**Table of maximum zone-centre phonon frequency without LO shift, band gap and mean nearest-neighbour distance for crystals that contain sulfur**

Calculations with PBEsol in GPAW 26.7.0 give the maximum zone-centre phonon frequency without LO shift, band gap and mean nearest-neighbour distance of the 8 crystals that contain sulfur listed below. No calculation enters the mean atomic mass, which is fixed by the formula of each crystal.

| crystal | mean atomic mass (u) | max. phonon at Γ, no LO shift (cm⁻¹) | band gap (eV) | mean nearest-neighbour distance (Å) |
|---|---|---|---|---|
| Ba3PbS4 (Pm-3m) | 93.4 | 194.8 | 1.6 | 3.13 |
| CdHg2Te2S (Imm2) | 133.5 | 236.1 | 0.0 | 2.69 |
| RbLaS2 (R-3m) | 72.1 | 238.6 | 2.5 | 3.00 |
| Cd2TeS (P3m1) | 96.1 | 259.6 | 0.0 | 2.59 |
| YTlS2 (R-3m) | 89.4 | 266.2 | 1.3 | 2.84 |
| Hg4TeS3 (P3m1) | 128.3 | 273.2 | 0.0 | 2.58 |
| Cd2HgS3 (I-4m2) | 86.9 | 282.1 | 0.5 | 2.52 |
| CaSO4 (F-43m) | 22.7 | 1104.4 | 5.2 | 1.60 |

A mean band gap of 0.0 eV holds for the 3 crystals that contain tellurium, against 2.2 eV for the rest. Crystals with a larger band gap mostly have a lower mean atomic mass. The tendency does not hold for Ba3PbS4 and Cd2HgS3. The band gap of Ba3PbS4 is larger (1.6 eV against 0.5 eV), but its mean atomic mass is higher (93.4 u against 86.9 u).